Electron affinity, ionisation energy and band gap of films with (11-20) faces

Using SIESTA with vdW-DF-cx, the electron affinity, ionisation energy and band gap were calculated for 10 films with (11-20) faces. The table shows the results. Before these calculations, the structures had been relaxed with another method, PBEsol.

\begin{tabular}{lrrrrr}
\hline
crystal & crystal structure & film & electron affinity (eV) & ionisation energy (eV) & band gap (eV) \\
\hline
Y2SO2(11-20) & P-3m1 & 5.6 Å & 1.861 & 3.9 & 2.1 \\
GaInSb2(11-20) & R3m & 4.5 Å & 3.619 & 4.7 & 1.1 \\
MgS2(11-20) & R-3m & 9.8 Å & 3.800 & 4.9 & 1.1 \\
Ga2PN(11-20) & R3m & 7.0 Å & 4.125 & 5.2 & 1.1 \\
B2PN(11-20) & R3m & 5.8 Å & 4.253 & 5.4 & 1.1 \\
Al3As2P(11-20) & P3m1 & 4.0 Å & 3.590 & 5.7 & 2.1 \\
MgZn2CdS4(11-20) & R3m & 5.9 Å & 3.205 & 5.9 & 2.7 \\
LiAlS2(11-20) & R3m & 7.5 Å & 3.539 & 6.0 & 2.5 \\
AlInO3(11-20) & R3c & 5.2 Å & 4.825 & 6.5 & 1.7 \\
Li2NbBiO6(11-20) & R-3 & 10.4 Å & 6.250 & 7.1 & 0.8 \\
\hline
\end{tabular}

Of all the crystals listed, MgZn2CdS4(11-20) has the largest band gap (2.7 eV) and Li2NbBiO6(11-20) the smallest (0.8 eV). On the whole, the band gap is smaller where the electron affinity is larger. The tendency does not hold for AlInO3(11-20) and GaInSb2(11-20): AlInO3(11-20) has the larger electron affinity, 4.825 eV against 3.619 eV, but a larger band gap, 1.7 eV against 1.1 eV. Grouping the crystals helps here: the 4 that contain sulfur have a mean band gap of 2.1 eV, the rest a mean of 1.3 eV.